## Calculated values: distance to the site's neighbours, gap between filled and empty levels, substitution energy and change in volume per atom of point defects in crystals that contain tellurium

Below, 6 point defects in crystals that contain tellurium with their distance to the site's neighbours, gap between filled and empty levels, substitution energy and change in volume per atom, each value calculated at the PBE+D3 level in CP2K 2026.2.

| crystal | crystal structure | defect | mean distance to neighbours (Å) | gap between filled and empty levels (eV) | substitution energy (eV) | change in volume (%) |
|---|---|---|---|---|---|---|
| Sb2Te2S | P1 | Bi-doped, cell of 30 atoms | 2.840 | 0.30 | -0.21 | 1.1 |
| ZnSnTe2 | R3m | Hg-doped, cell of 28 atoms | 2.816 | 0.40 | 0.67 | 1.3 |
| Sn2TeS3 | R-3m | P-doped, cell of 24 atoms | 2.620 | 0.00 | 1.37 | -2.1 |
| CdTe | zinc blende | As-doped, cell of 32 atoms | 2.597 | 0.00 | 1.50 | -1.5 |
| GaAgTe2 | I-42d | Zn-doped, cell of 32 atoms | 2.690 | 0.00 | 0.14 | 0.3 |
| BiSbTe2Se | R3m | S-doped, cell of 35 atoms | 3.025 | 0.14 | -0.01 | -0.5 |

Gap between filled and empty levels tends to follow change in volume per atom: the entries with a larger change in volume per atom mostly show a larger gap between filled and empty levels. Zn-doped GaAgTe2 goes against this: its change in volume per atom is larger than that of S-doped BiSbTe2Se (0.3 % against -0.5 %), yet its gap between filled and empty levels is smaller (0.00 eV against 0.14 eV). For the defects: neutral charge state, with the pure elements as the reservoir for exchanged atoms.